Calculated maximum zone-centre phonon frequency without LO shift, minimum optical phonon frequency and Fermi velocity of crystals with the half-Heusler structure

The following table gives maximum zone-centre phonon frequency without LO shift, minimum optical phonon frequency and Fermi velocity for 14 crystals with the half-Heusler structure. The values were obtained from PBEsol calculations performed with VASP. The values of mean atomic mass derive from the composition, not from the calculations.

```
crystal  max. phonon at Γ, no LO shift (cm⁻¹)  mean atomic mass (u)  min. optical phonon at Γ (cm⁻¹)  mean Fermi velocity (×10⁵ m/s)
HfCoAs                                  251.5                104.12                           -68.51                             1.3
CoMoSi                                  329.5                 60.99                           273.17                             1.9
NiSnC                                   252.9                 63.14                          -152.39                             5.2
LiSnBi                                  171.7                111.54                            98.38                             6.1
LuZnSn                                  180.6                119.69                           132.02                             6.4
AlNiCu                                  305.8                 49.74                           204.39                             7.2
LiCuBi                                  305.4                 93.16                           124.78                             7.5
ZnNiSb                                  211.2                 81.94                           145.72                             8.6
PtRhSi                                  363.9                108.69                           212.97                             9.0
InTlPt                                  124.2                171.43                           108.95                             9.1
InAuGe                                  139.9                128.14                            48.26                             9.1
CdPtSi                                  191.2                111.86                           175.56                             9.7
InPtSn                                  138.1                142.87                           136.13                            10.5
ZnAlAu                                  234.7                 96.44                           161.41                            12.0
```

In general, the maximum zone-centre phonon frequency without LO shift is lower where the mean atomic mass is higher, although the trend is not strict. The tendency does not hold for PtRhSi and NiSnC. Although PtRhSi has a higher mean atomic mass (108.69 u, against 63.14 u for NiSnC), its maximum zone-centre phonon frequency without LO shift of 363.9 cm⁻¹ is higher than the 252.9 cm⁻¹ of NiSnC. Of the crystals listed, 3 contain indium. Their mean maximum zone-centre phonon frequency without LO shift is 134.1 cm⁻¹, while that of the others is 254.4 cm⁻¹. Of all entries, the maximum zone-centre phonon frequency without LO shift is highest for PtRhSi, at 363.9 cm⁻¹, and lowest for InTlPt, at 124.2 cm⁻¹.

Imaginary phonon frequencies appear in the table as negative values. When one occurs, the structure cannot be regarded as stable in this form.